**Computed maximum atomic spin moment and volume per atom of crystals of space group P-62m**

The data cover 12 crystals of space group P-62m. Their maximum atomic spin moment and volume per atom were computed in the unnamed plane-wave code at the PBE level. The mean atomic mass follows directly from the formula of each crystal.

| crystal | mean atomic mass (u) | max. spin moment of an atom (μB) | volume per atom (Å³) |
|---|---|---|---|
| Mn2P | 46.9 | 2.606 | 11.56 |
| FeCo2MoP2 | 55.3 | 1.818 | 11.56 |
| Co2NiRhP2 | 56.9 | 0.453 | 11.67 |
| TiCoGe | 59.8 | 0.245 | 13.77 |
| CrFeAs | 60.9 | 2.386 | 12.96 |
| Mn2As | 61.6 | 3.002 | 13.49 |
| CrNiAs | 61.9 | 2.800 | 13.47 |
| CrCoAs | 62.0 | 2.508 | 12.96 |
| MnRuAs | 77.0 | 3.586 | 14.80 |
| Mn2Sb | 77.2 | 3.086 | 16.29 |
| Zr6MnTe2 | 95.3 | 1.417 | 21.40 |
| CrPtAs | 107.3 | 3.111 | 15.94 |

In the series Mn2P 11.56 Å³, Mn2As 13.49 Å³, Mn2Sb 16.29 Å³, only one element changes, moving down its group. The volume per atom increases every time. The mean atomic mass and the volume per atom tend to rise together. Where the mean atomic mass is higher, the volume per atom is mostly larger too. CrCoAs and TiCoGe go against this tendency. CrCoAs has the higher mean atomic mass of the two (62.0 u against 59.8 u). Yet its volume per atom is smaller (12.96 Å³ against 13.77 Å³). Among the crystals, 3 contain phosphorus. Their mean volume per atom is 11.60 Å³, against 15.01 Å³ for the rest.

PBE usually gives volumes slightly larger than measured. Densities are therefore slightly too low.